# Formation energies of crystals of two elements

For 11 crystals of two elements, the formation energies were calculated with rVV10 in the unnamed plane-wave code and are given in the table. The mean atomic mass is fixed by the formula of each crystal.

```
crystal               mean atomic mass (u)  formation energy (eV/atom)
LiF (zinc blende)                     13.0                       -3.08
KF (CsCl type)                        29.0                       -2.81
KCl (zinc blende)                     37.3                       -2.00
Be5Au (F-43m)                         40.3                       -0.04
Na2Te (antifluorite)                  57.9                       -0.95
CdS (rock salt)                       72.2                       -0.58
GaAs (rock salt)                      72.3                        0.01
CdSe (rock salt)                      95.7                       -0.48
GaSb (rock salt)                      95.7                        0.06
TaC (rock salt)                       96.5                       -0.52
PdIn (CsCl type)                     110.6                       -0.45
```

The highest formation energy in the table belongs to GaSb, at 0.06 eV/atom, and the lowest to LiF, at -3.08 eV/atom. A higher formation energy mostly goes with a higher mean atomic mass in this table. An exception appears when Be5Au is compared with TaC. With a formation energy of -0.04 eV/atom against -0.52 eV/atom, Be5Au has the higher formation energy, while its mean atomic mass (40.3 u) is lower than that of TaC (96.5 u).